For this comparison I took 7 crystals that contain indium and calculated their effective hole mass and band gap with rSCAN, using GPAW 26.7.0. The geometries were relaxed beforehand, using r2SCAN+D3(BJ). No calculation lies behind the mean atomic mass. The formula fixes it.

```
crystal      structure  mean atomic mass (u)  hole mass (mₑ)  band gap (eV)
GaInSeS            R3m                  73.9           0.327            1.3
AlInTe2          P-6m2                  99.3           0.309            1.0
AlGaIn2Te4        P3m1                 104.6           0.278            0.8
GaInTe2          P-6m2                 109.9           0.229            0.6
In8Te3Se3S2         Pm                 100.1           0.220            0.7
In2TeSe            R3m                 109.1           0.186            0.5
In2TeSe         P6_3mc                 109.1           0.175            0.5
```

Crystals with a larger effective hole mass mostly turn out to have a larger band gap as well. The tendency does not hold for GaInTe2 compared with In8Te3Se3S2. Although the effective hole mass of GaInTe2 is larger (0.229 mₑ against 0.220 mₑ), its band gap, 0.6 eV, is smaller than the 0.7 eV of In8Te3Se3S2.

The largest effective hole mass in the table belongs to GaInSeS, at 0.327 mₑ, and the smallest to In2TeSe (P6_3mc), at 0.175 mₑ. If I separate the 3 crystals that contain gallium from the others, their mean effective hole mass comes to 0.278 mₑ, compared with 0.223 mₑ.